**How crystals with the fcc structure compare in Debye temperature, elastic constant C11 and Young's modulus**

For 15 crystals with the fcc structure, we calculate the Debye temperature, elastic constant C11 and Young's modulus with MACE-MPA-0, running the calculations in MACE 0.3.16, and collect the results in the table below.

| crystal | elastic Debye temperature (K) | C11 (GPa) | Young's modulus (GPa) |
|---|---|---|---|
| Y | 227.6 | 57.32 | 55.8 |
| Au | 133.8 | 150.95 | 55.8 |
| Ac | 144.2 | 54.48 | 50.1 |
| Co | 513.0 | 292.72 | 270.4 |
| Rh | 482.4 | 441.06 | 383.6 |
| Pm | 178.3 | 50.43 | 53.1 |
| Sc | 334.6 | 65.41 | 66.6 |
| Pt | 207.9 | 292.77 | 138.2 |
| Tc | 370.3 | 366.24 | 220.7 |
| Cu | 333.5 | 157.61 | 122.9 |
| Hf | 180.4 | 133.30 | 83.6 |
| Ag | 207.6 | 100.35 | 71.2 |
| La | 161.0 | 36.64 | 40.2 |
| Pd | 270.6 | 170.67 | 125.1 |
| Ni | 489.3 | 290.08 | 248.4 |

Where the Young's modulus is higher, the elastic constant C11 tends to be higher too. Compare Co with Tc. The Young's modulus is higher for Co, 270.4 GPa against 220.7 GPa, and still the elastic constant C11 of Co is lower: 292.72 GPa against 366.24 GPa. Ag likewise defies the tendency when set against Au. Its Young's modulus reaches 71.2 GPa, while Au stops at 55.8 GPa. Yet the elastic constant C11 of Ag, 100.35 GPa, is lower than that of Au, 150.95 GPa. The highest Young's modulus belongs to Rh (383.6 GPa) and the lowest to La (40.2 GPa).